## Calculated density of states near the Fermi level and defect formation energy of point defects in crystals that contain lanthanum

This table covers 9 point defects in crystals that contain lanthanum. Its columns give the density of states near the Fermi level and defect formation energy, computed with PBE using VASP.

```
crystal    crystal structure                                      defect  DOS within 0.4 eV of the Fermi level (states/eV per atom)  defect formation energy (eV)
CaLaSn              P6_3/mmc                Ca vacancy, cell of 35 atoms                                                      0.689                           0.8
Li2LaAl              Heusler         La-on-Al antisite, cell of 32 atoms                                                      0.506                           2.4
LaIn3             Cu3Au type            H interstitial, cell of 33 atoms                                                      0.480                           0.3
La4Sb3                 I-43d                Sb vacancy, cell of 27 atoms                                                      1.057                           1.0
KLaAl8                  C2/m  Al vacancy (site 3 of 4), cell of 29 atoms                                                      0.343                           0.8
La2Ir2I             P6_3/mmc                 I vacancy, cell of 29 atoms                                                      0.719                           3.5
LaB5C                   P4mm                La vacancy, cell of 55 atoms                                                      0.195                           1.7
LaIrGe3                 I4mm                La vacancy, cell of 24 atoms                                                      0.358                           4.0
La2Au5Pd5              P-3m1                La vacancy, cell of 35 atoms                                                      0.439                           4.3
```

In the table, the La vacancy in La2Au5Pd5 has the highest defect formation energy. That value is 4.3 eV. At the other end sits the H interstitial in LaIn3, with 0.3 eV. The defect formation energy and the density of states near the Fermi level do not track each other here. Knowing one tells you little about the other.